# The band gap and mean nearest-neighbour distance of crystals of space group Cmc2_1

This step of the workflow collects the band gap and mean nearest-neighbour distance of 9 crystals of space group Cmc2_1, each calculated with PBE using the unnamed code. The band gaps obtained with PBE usually fall below those found in measurements.

```json
[
  {"crystal": "In3BN4", "band gap (eV)": 0.22, "mean nearest-neighbour distance (Å)": 1.8668},
  {"crystal": "Ti2SN2", "band gap (eV)": 1.30, "mean nearest-neighbour distance (Å)": 1.9842},
  {"crystal": "SrMgH4", "band gap (eV)": 2.74, "mean nearest-neighbour distance (Å)": 2.0106},
  {"crystal": "AlB2P3", "band gap (eV)": 1.11, "mean nearest-neighbour distance (Å)": 2.0523},
  {"crystal": "Ga3PN2", "band gap (eV)": 1.61, "mean nearest-neighbour distance (Å)": 2.0528},
  {"crystal": "Ag2GeS3", "band gap (eV)": 0.40, "mean nearest-neighbour distance (Å)": 2.3386},
  {"crystal": "Al3As2P", "band gap (eV)": 1.82, "mean nearest-neighbour distance (Å)": 2.4168},
  {"crystal": "ZrTi3Si4", "band gap (eV)": 0.00, "mean nearest-neighbour distance (Å)": 2.5064},
  {"crystal": "Ba2YInTe5", "band gap (eV)": 0.73, "mean nearest-neighbour distance (Å)": 3.0419}
]
```

The values in the table do not show any clear tendency linking the mean nearest-neighbour distance with the band gap. Although Ti2SN2 and SrMgH4 are close in mean nearest-neighbour distance (1.9842 Å and 2.0106 Å), their band gap is clearly not the same, at 1.30 eV for Ti2SN2 and 2.74 eV for SrMgH4.